Here we look at 17 crystals that contain cobalt. Their band gap on the k-point mesh and formation energy were calculated with PBE+U in VASP and are given in the table. A gap below 0.1 eV counts as zero. The mean atomic mass simply follows from each formula and does not come from the calculations.

| crystal | gap on the k-point mesh (eV) | mean atomic mass (u) | formation energy (eV/atom) |
|---|---|---|---|
| Sm3GdCo14C6 (P6/mmm) | 0.0 | 63 | -0.07 |
| Eu3Dy5Ga3Co (P6_3mc) | 0.0 | 128 | -0.23 |
| EuCoSn3 (Cmmm) | 0.0 | 113 | -0.32 |
| Nd3EuCo3Ge8 (Pmm2) | 0.0 | 90 | -0.60 |
| Gd2Co2IrGe5 (Ima2) | 0.0 | 99 | -0.61 |
| Gd6Co6AsP16 (I-43m) | 0.0 | 64 | -0.79 |
| Co6SnO8 (I4/mmm) | 0.8 | 40 | -1.28 |
| GaCdCoO4 (Pnma) | 1.6 | 44 | -1.61 |
| CoSb2O4 (P4_2/mbc) | 2.0 | 52 | -1.64 |
| Mg4Co6O13 (Fmm2) | 1.1 | 29 | -1.78 |
| Mg2CdCo2O5 (P1) | 1.8 | 36 | -1.95 |
| SrCoC2O6 (C2/m) | 2.8 | 27 | -2.13 |
| Ca2Co2O5 (Cc) | 1.2 | 31 | -2.23 |
| RbCd3CoF9 (Cc) | 1.4 | 47 | -2.44 |
| Na2CoF4 (P2_1/c) | 3.4 | 26 | -2.67 |
| Rb3NaCo2F8 (P-3m1) | 3.4 | 39 | -2.70 |
| K3MgCo2F9 (P4/mmm) | 2.5 | 29 | -2.95 |

- The mean band gap on the k-point mesh is 2.7 eV for the 4 crystals that contain fluorine and 0.9 eV for those that do not.
- Crystals with a larger band gap on the k-point mesh mostly have a lower formation energy.
- The tendency does not hold everywhere. Compare CoSb2O4 and Ca2Co2O5: the band gap on the k-point mesh is 2.0 eV for CoSb2O4 and 1.2 eV for Ca2Co2O5, while the formation energy is -1.64 eV/atom for CoSb2O4 and -2.23 eV/atom for Ca2Co2O5, so the formation energy of CoSb2O4 is higher.
- We find a further case in GaCdCoO4 and Mg4Co6O13. With 1.6 eV, the band gap on the k-point mesh of GaCdCoO4 is larger than the 1.1 eV of Mg4Co6O13, yet the formation energy of GaCdCoO4, -1.61 eV/atom, is higher than that of Mg4Co6O13, -1.78 eV/atom.